# Computed maximum atomic spin moment and gap between filled and empty levels for point defects in crystals that contain oxygen

We calculate the maximum atomic spin moment and gap between filled and empty levels of 9 point defects in crystals that contain oxygen with PW91, using SIESTA 5.4.2, and collect the results in the table below. Before these calculations, the crystal structures are relaxed with PBEsol.

```
crystal       crystal structure                                      defect  max. spin moment of an atom (μB)  gap between filled and empty levels (eV)
NiO                        R-3m            F interstitial, cell of 29 atoms                             1.357                                       0.2
Cr2O3                      R-3c            O interstitial, cell of 41 atoms                             2.589                                       1.5
Al2O3                      C2/m                                     8.33% F                             0.301                                       0.1
ZnSnO3                      R32                Sn vacancy, cell of 39 atoms                             0.393                                       0.0
Sc2Zn2GaInO8                 Cm  Sc vacancy (site 2 of 2), cell of 27 atoms                             0.393                                       0.0
KCuO                     I4/mmm           Cu interstitial, cell of 37 atoms                             0.403                                       0.4
ZnCdSn2O6                    R3                Zn vacancy, cell of 39 atoms                             0.161                                       0.0
K5NaSb2O8                    P2                                     6.25% N                             0.896                                       0.9
Mg5ZnO6                    Cmmm                  Cu-doped, cell of 48 atoms                             0.578                                       0.2
```

The mean gap between filled and empty levels is 0.1 eV among the 4 crystals that contain zinc and 0.6 eV among the others. The maximum atomic spin moment and the gap between filled and empty levels follow a common tendency, with a larger maximum atomic spin moment generally going with a larger gap between filled and empty levels. The tendency does not hold for the F interstitial in NiO and the Cu interstitial in KCuO. With a maximum atomic spin moment of 1.357 μB, the F interstitial in NiO exceeds the Cu interstitial in KCuO (0.403 μB) in this respect, but its gap between filled and empty levels of 0.2 eV is smaller than that of the Cu interstitial in KCuO, which is 0.4 eV.